Calculated density, mean nearest-neighbour distance and formation energy for crystals that contain tellurium

Listed here are 9 crystals that contain tellurium together with their density, mean nearest-neighbour distance and formation energy, which were obtained from PET-OMAD-S calculations in UPET.

```
crystal           structure  density (g/cm³)  mean nearest-neighbour distance (Å)  formation energy (eV/atom)
Sn3TeSe2              P-3m1              6.4                                3.006                      -0.391
InGeBiTe4             I-4m2              7.0                                2.964                      -0.075
Cs4SnTeS3               R3m              4.0                                2.964                      -0.957
GaIn3Te3Se             Immm              6.8                                2.907                      -0.294
Ag3AuHg4Te4I4            Pm              7.3                                2.719                      -0.189
Sc2GeTe2SeS            Imm2              5.0                                2.709                      -1.007
GaInHgTe4               I-4              6.6                                2.697                      -0.258
Cu2Te          antifluorite              7.5                                2.630                       0.160
Zn6Te3SeS2            P-4m2              5.3                                2.453                      -0.542
```

With 7.5 g/cm³, Cu2Te shows the highest density in the table, while the lowest density, 4.0 g/cm³, belongs to Cs4SnTeS3. There is a general tendency for the density to be higher where the formation energy is higher. One deviation concerns InGeBiTe4 and Ag3AuHg4Te4I4, where the formation energy is higher for InGeBiTe4 (-0.075 eV/atom, compared with -0.189 eV/atom for Ag3AuHg4Te4I4) but the density of InGeBiTe4 (7.0 g/cm³) is lower than that of Ag3AuHg4Te4I4 (7.3 g/cm³). Splitting the table into the 3 crystals that contain sulfur and the rest gives mean values of density of 4.8 g/cm³ and 6.9 g/cm³, respectively.